# Surface energy and mean nearest-neighbour distance of films that contain cadmium

We calculated the surface energy and mean nearest-neighbour distance of 8 films that contain cadmium with PET-OMat-S+D3(BJ), using UPET 0.3.1. The results are shown in the table below.

| crystal | crystal structure | film | surface energy (J/m²) | mean nearest-neighbour distance (Å) |
|---|---|---|---|---|
| Mg2CdO3(110) | I4/mmm | 4.4 Å | 0.92 | 2.12 |
| CdS(11-20) | wurtzite | 8.4 Å | 0.51 | 2.49 |
| ZnCd2Hg3Te3S3(010) | Cm | 19.5 Å | 0.32 | 2.53 |
| MgCdSe2(11-20) | P3m1 | 6.5 Å | 0.52 | 2.56 |
| ZnCd3Te2Se2(11-20) | P3m1 | 6.7 Å | 0.32 | 2.62 |
| Cd2HgTe2S(010) | Imm2 | 4.5 Å | 0.32 | 2.64 |
| CdSiBi2(110) | I-42d | 9.2 Å | 0.43 | 2.73 |
| HgCdTe2(100) | Pmn2_1 | 4.6 Å | 0.26 | 2.77 |

Of all the crystals in the table, HgCdTe2(100) has the largest mean nearest-neighbour distance, at 2.77 Å, and Mg2CdO3(110) has the smallest mean nearest-neighbour distance, at 2.12 Å. In this table, a larger mean nearest-neighbour distance mostly comes with a lower surface energy. We should read this as a tendency, since not every pair of crystals follows it. One exception is given by CdSiBi2(110) and ZnCd2Hg3Te3S3(010), with values of mean nearest-neighbour distance of 2.73 Å and 2.53 Å and values of surface energy of 0.43 J/m² and 0.32 J/m². Here the crystal with the larger mean nearest-neighbour distance, CdSiBi2(110), has the higher surface energy.